Overview of formation energy and band gap in crystals that contain calcium

The values below are formation energy and band gap of 7 crystals that contain calcium, computed with r2SCAN as implemented in VASP. Mean atomic masses are taken from the formulas, while all other values are calculated.

| crystal | structure | mean atomic mass (u) | formation energy (eV/atom) | band gap (eV) |
|---|---|---|---|---|
| CaRu4Sn6 | I-42m | 105.1 | -0.2641 | 0.000 |
| CaNiH3 | cubic perovskite | 20.4 | -0.5207 | 0.000 |
| SrCaCd4Sb4 | C2/m | 106.4 | -0.6136 | 0.397 |
| Na2CaYCuS4 | P-42m | 40.8 | -1.4054 | 1.867 |
| SrCaPt2O6 | P-6m2 | 61.4 | -1.5799 | 1.905 |
| CaHfN2 | I4_1/amd | 61.6 | -1.7637 | 0.530 |
| CaHgF4 | P4/nmm | 52.8 | -2.9341 | 2.590 |

In this table, the formation energy tends to fall as the band gap rises. Compare Na2CaYCuS4 and CaHfN2: the band gap is 1.867 eV for Na2CaYCuS4 and 0.530 eV for CaHfN2, yet the formation energy of Na2CaYCuS4, -1.4054 eV/atom, is higher than that of CaHfN2, -1.7637 eV/atom.